Comparing indium vacancies by outward shift of the neighbours and maximum shift of a host atom

None of the numbers below were measured. The outward shift of the neighbours and maximum shift of a host atom of these 14 indium vacancies were calculated with MACE-MPA-0 in MACE.

| crystal | crystal structure | defect | mean outward shift of neighbours (Å) | max. shift of a host atom (Å) |
|---|---|---|---|---|
| In2SiGeO7 | Cm | In vacancy, cell of 32 atoms | 0.27 | 0.7 |
| GaInCuO4 | R3m | In vacancy, cell of 27 atoms | 0.23 | 0.3 |
| Sc2GaInO6 | R3 | In vacancy, cell of 39 atoms | 0.18 | 0.2 |
| GaInP2 | R-3m | In vacancy, cell of 27 atoms | 0.18 | 0.2 |
| In2SeS | – | In vacancy (next to 1 In and 3 S), sheet, cell of 35 atoms | 0.15 | 1.0 |
| InN | zinc blende | In vacancy, cell of 31 atoms | 0.14 | 0.1 |
| In5CuO8 | F-43m | In vacancy (4-fold site), cell of 27 atoms | 0.12 | 0.1 |
| Sc3InN4 | Cmmm | In vacancy, cell of 31 atoms | 0.09 | 0.1 |
| In4Te3 | R-3m | In vacancy (next to 3 In and 3 Te), cell of 27 atoms | 0.06 | 0.3 |
| InP | zinc blende | In vacancy, cell of 31 atoms | −0.18 | 0.2 |
| InAs | zinc blende | In vacancy, cell of 31 atoms | −0.27 | 0.3 |
| AlIn2As3 | Imm2 | In vacancy, cell of 29 atoms | −0.29 | 0.3 |
| AlIn2As2P | Imm2 | In vacancy, cell of 29 atoms | −0.31 | 0.5 |
| GaInAs2 | P3m1 | In vacancy (site 3 of 3), cell of 35 atoms | −0.38 | 0.4 |

The In vacancy in In2SiGeO7 has the largest outward shift of the neighbours in the table, at 0.27 Å, and the In vacancy in GaInAs2 the smallest, at −0.38 Å. In this table, maximum shift of a host atom and outward shift of the neighbours show no clear connection. On average, the outward shift of the neighbours is −0.31 Å for the 4 crystals that contain arsenic and 0.12 Å for the others.